The table below gives densities of states near the Fermi level for 7 crystals that contain silicon, calculated with LDA using ABINIT 10.8.3. All crystal structures were first relaxed with rev-vdW-DF2, and the calculations were then done on those structures. Keep in mind that the mean atomic mass is fixed by the formula alone and is not a calculated result.

```
crystal          mean atomic mass (u)  DOS within 0.2 eV of the Fermi level (states/eV per atom)
InAuSi (I4mm)                     113                                                      0.461
InCuSi (I4mm)                      69                                                      0.415
ZnSiN2 (P-6m2)                     30                                                      0.379
TaSiC2 (Pmm2)                      58                                                      0.370
SiPbC2 (Pmm2)                      65                                                      0.307
SiC (P3m1)                         20                                                      0.263
SiC (rock salt)                    20                                                      0.154
```

As a rule, the mean atomic mass is higher where the density of states near the Fermi level is higher. This is a tendency, not a strict law. ZnSiN2 and SiPbC2 are an example where the tendency fails: the density of states near the Fermi level of ZnSiN2 is higher (0.379 states/eV per atom against 0.307 states/eV per atom), and still its mean atomic mass, 30 u, is lower than the 65 u found for SiPbC2. Of the crystals listed, InAuSi has the highest density of states near the Fermi level (0.461 states/eV per atom) and SiC (rock salt) the lowest (0.154 states/eV per atom). On average, the density of states near the Fermi level is 0.274 states/eV per atom for the 4 crystals that contain carbon, and 0.418 states/eV per atom for the rest.